**Computed values for films with (11-20) faces that contain selenium: surface energy and mean nearest-neighbour distance**

The table below covers 12 films with (11-20) faces that contain selenium. For each one it gives the surface energy and mean nearest-neighbour distance as I computed them with PET-OMAD-S in UPET.

<table>
<tr><th>crystal</th><th>crystal structure</th><th>film</th><th>surface energy (J/m²)</th><th>mean nearest-neighbour distance (Å)</th></tr>
<tr><td>Pb2SeS(11-20)</td><td>R-3m</td><td>6.4 Å</td><td>0.6</td><td>2.821</td></tr>
<tr><td>Cd5Se2S3(11-20)</td><td>R3m</td><td>8.5 Å</td><td>0.4</td><td>2.497</td></tr>
<tr><td>Sn2SeS(11-20)</td><td>R-3m</td><td>8.3 Å</td><td>0.3</td><td>2.673</td></tr>
<tr><td>TlBiTeSe(11-20)</td><td>R3m</td><td>6.5 Å</td><td>0.5</td><td>2.854</td></tr>
<tr><td>ZnHgSeS(11-20)</td><td>R3m</td><td>4.0 Å</td><td>0.2</td><td>2.348</td></tr>
<tr><td>Be4CdSe2S3(11-20)</td><td>R3m</td><td>5.4 Å</td><td>0.5</td><td>2.108</td></tr>
<tr><td>Zn4CdSe5(11-20)</td><td>R3m</td><td>8.1 Å</td><td>0.3</td><td>2.415</td></tr>
<tr><td>ZnHgTeSe(11-20)</td><td>R3m</td><td>8.5 Å</td><td>0.1</td><td>2.531</td></tr>
<tr><td>ZnCdSe2(11-20)</td><td>R3m</td><td>10.3 Å</td><td>0.3</td><td>2.461</td></tr>
<tr><td>GaAuTeSe(11-20)</td><td>R3m</td><td>8.6 Å</td><td>0.1</td><td>2.472</td></tr>
<tr><td>Hg5Te3Se2(11-20)</td><td>R3m</td><td>4.5 Å</td><td>0.1</td><td>2.651</td></tr>
<tr><td>Sn3Te2Se(11-20)</td><td>P-3m1</td><td>4.5 Å</td><td>0.2</td><td>2.845</td></tr>
</table>

The mean nearest-neighbour distance tells you little about the surface energy in this table. I don't see a consistent pattern. Of all the entries, TlBiTeSe(11-20) comes out with the largest mean nearest-neighbour distance (2.854 Å), while the smallest mean nearest-neighbour distance belongs to Be4CdSe2S3(11-20) (2.108 Å). Cd5Se2S3(11-20) and GaAuTeSe(11-20) have nearly the same mean nearest-neighbour distance (2.497 Å and 2.472 Å), but their surface energy differs clearly: 0.4 J/m² against 0.1 J/m².